What follows is a table of 7 crystals of space group Pmmm with their volume per atom, formation energy, maximum atomic spin moment and density, each value calculated with PBE in GPAW 26.7.0.

| crystal | volume per atom (Å³) | formation energy (eV/atom) | max. spin moment of an atom (μB) | density (g/cm³) |
|---|---|---|---|---|
| FeNiPdPt | 13.7 | -0.1405 | 3.15 | 12.62 |
| CoNiPt2 | 13.5 | -0.0918 | 1.97 | 15.66 |
| HfVGa4 | 16.7 | -0.1300 | 0.83 | 8.40 |
| HfTiMo2O8 | 11.8 | -2.4271 | 1.59 | 6.43 |
| NbV2MoS8 | 18.7 | -0.7046 | 0.58 | 4.05 |
| FeCoNiPt | 12.5 | -0.1430 | 2.88 | 12.25 |
| HfTi2NbO8 | 11.6 | -2.9552 | 0.21 | 5.90 |

The highest formation energy belongs to CoNiPt2 and the lowest formation energy belongs to HfTi2NbO8, with values of -0.0918 eV/atom and -2.9552 eV/atom. The formation energy follows the density fairly well, in the sense that crystals whose density is higher mostly have a higher formation energy too. An example that does not follow the pattern is FeNiPdPt, whose density of 12.62 g/cm³ exceeds the 8.40 g/cm³ of HfVGa4, while the formation energy of FeNiPdPt (-0.1405 eV/atom) is lower than that of HfVGa4 (-0.1300 eV/atom).